The table gives minimum direct gaps for 12 crystals that contain oxygen, calculated with G0W0@PBE in VASP. The structures had been relaxed beforehand with PBEsol. Unlike the other columns, mean atomic mass follows from the formula alone.

| crystal | minimum direct gap (eV) | mean atomic mass (u) |
|---|---|---|
| KLiTa2O6 (Pmm2) | 3.7 | 50.4 |
| RbAlO2 (Fd-3m) | 5.7 | 36.1 |
| La2O3 (P6/mmm) | 3.1 | 65.2 |
| CaTi2PbO6 (Pmm2) | 4.6 | 43.9 |
| CsSbP2O8 (P-3) | 6.1 | 37.1 |
| TaAlO4 (I-4m2) | 4.2 | 45.3 |
| ZnO (rock salt) | 3.4 | 40.7 |
| LiCoO2 (P6_3mc) | 2.1 | 24.5 |
| LaClO (P4/nmm) | 6.7 | 63.5 |
| Ba2NbAlO6 (Fm-3m) | 4.6 | 49.1 |
| NaTa2AgO6 (R3) | 3.5 | 58.9 |
| SrCaO2 (P-6m2) | 4.8 | 39.9 |

In this set, the minimum direct gap does not follow the mean atomic mass in any clear way. The smallest minimum direct gap is that of LiCoO2, 2.1 eV. The largest is that of LaClO, 6.7 eV.